This table collects the work function and surface energy of 13 films with (001) faces that contain copper. The values come from r2SCAN calculations carried out in the unnamed code.

```
crystal	crystal structure	film	work function (eV)	surface energy (J/m²)
CuPSe(001)	Pnma	8.0 Å	5.18	1.1
CuAsS(001)	Pnma	10.7 Å	4.99	1.1
MgCu4P2(001)	P4_2/mnm	9.3 Å	4.87	1.0
Cu3Sn(001)	Pmmn	14.3 Å	4.56	0.9
Cu2AgSn(001)	Cmcm	8.8 Å	4.53	0.9
Cu(001)	fcc	8.9 Å	4.46	1.8
Cu4Pt(001)	Immm	6.5 Å	4.45	2.0
CuAgSn(001)	I4/mmm	19.2 Å	4.43	0.5
MgAl2Cu(001)	Cmcm	14.1 Å	4.33	1.6
TiCu(001)	P4/nmm	11.8 Å	4.25	2.7
Al2Cu2Pt(001)	C2/m	4.5 Å	4.08	1.7
Zr2Cu(001)	I4/mmm	22.1 Å	3.79	2.3
Sr2CuO3(001)	Immm	6.3 Å	1.95	0.7
```

TiCu(001) shows the highest surface energy of the set, 2.7 J/m², and CuAgSn(001) the lowest, 0.5 J/m². Within this set, the work function does not follow the surface energy in any recognizable way.